### Calculated mean nearest-neighbour distance, band gap, effective electron mass and effective hole mass for crystals that contain germanium

I calculated the mean nearest-neighbour distance, band gap, effective electron mass and effective hole mass of 8 crystals that contain germanium with rev-vdW-DF2 in VASP 6.6.1, and the table below lists the results.

| crystal | structure | mean nearest-neighbour distance (Å) | band gap (eV) | electron mass (mₑ) | hole mass (mₑ) |
|---|---|---|---|---|---|
| SiGeS4 | I4_1/a | 2.1751 | 0.93 | 0.34 | 1.0 |
| Si3GeS8 | I-42m | 2.1692 | 1.12 | 0.49 | 0.9 |
| MgGe2Sn3O6 | P4mm | 2.1235 | 1.37 | 0.46 | 1.4 |
| CdGeO2 | P4mm | 2.1182 | 0.76 | 0.55 | 1.1 |
| MgGeO2 | Amm2 | 2.0005 | 1.04 | 0.44 | 0.5 |
| TiZn2GeO6 | R3 | 1.9115 | 2.53 | 1.54 | 2.8 |
| Ge3Bi2O9 | P6_3/m | 1.8181 | 2.92 | 0.94 | 1.5 |
| Ga2Ge4O11 | P-1 | 1.7647 | 1.75 | 0.37 | 3.8 |

Of all entries, Ge3Bi2O9 comes out with the largest band gap (2.92 eV), while CdGeO2 has the smallest (0.76 eV). On the whole, the effective hole mass is larger where the band gap is larger. Compare Si3GeS8 with CdGeO2: the first has the larger band gap (1.12 eV against 0.76 eV) and still the smaller effective hole mass (0.9 mₑ against 1.1 mₑ).